Crystals of space group Fmmm that contain silicon: lattice parameter c and lattice parameter b

I ran SevenNet-l3i5 calculations in SevenNet 0.13.0 for 6 crystals of space group Fmmm that contain silicon, and the table collects the resulting lattice parameter c and lattice parameter b. The average atomic mass is just a consequence of the composition, so it is not an output of the calculations.

```
crystal       c (Å)  mean atomic mass (u)  b (Å)
HfTaSi       9.1878                129.17   8.87
VW2Si6      13.5567                 65.24   7.88
Ta2VSi6     13.7871                 64.59   8.06
VMo2Si6     13.5286                 45.71   7.88
Ti2VSi6     13.3940                 35.02   8.28
Si6GeSnO16  12.3475                 25.66  12.23
```

The largest lattice parameter c in the table belongs to Ta2VSi6 (13.7871 Å), and the smallest to HfTaSi (9.1878 Å). On the whole, the lattice parameter b goes down as the lattice parameter c goes up: where the lattice parameter c is larger, the lattice parameter b is usually smaller. An example that does not fit is Ta2VSi6 against VMo2Si6: 13.7871 Å against 13.5286 Å in lattice parameter c, but 8.06 Å against 7.88 Å in lattice parameter b, so the lattice parameter b of Ta2VSi6 is larger.